For 6 crystals that contain ruthenium, the table reports the mean nearest-neighbour distance, minimum optical phonon frequency and maximum zone-centre phonon frequency without LO shift. All entries come from r2SCAN calculations that we run in VASP 6.6.1.

| crystal | mean nearest-neighbour distance (Å) | min. optical phonon at Γ (cm⁻¹) | max. phonon at Γ, no LO shift (cm⁻¹) |
|---|---|---|---|
| RuW2 (P-3m1) | 2.6831 | 100 | 181.36 |
| AgRu (WC type) | 2.7142 | 86 | 205.78 |
| FeRu2Si (Heusler) | 2.5452 | 233 | 301.29 |
| CeRu2Si2 (I4/mmm) | 2.5412 | 118 | 393.44 |
| RuSi (Pnma) | 2.4377 | 132 | 426.61 |
| RuS2 (Pa-3) | 2.2405 | 176 | 429.87 |

The mean nearest-neighbour distance ranges from 2.2405 Å for RuS2 to 2.7142 Å for AgRu. A higher maximum zone-centre phonon frequency without LO shift mostly goes with a smaller mean nearest-neighbour distance in this set. One exception is AgRu: its maximum zone-centre phonon frequency without LO shift is higher than that of RuW2 (205.78 cm⁻¹ against 181.36 cm⁻¹), yet its mean nearest-neighbour distance is larger (2.7142 Å against 2.6831 Å).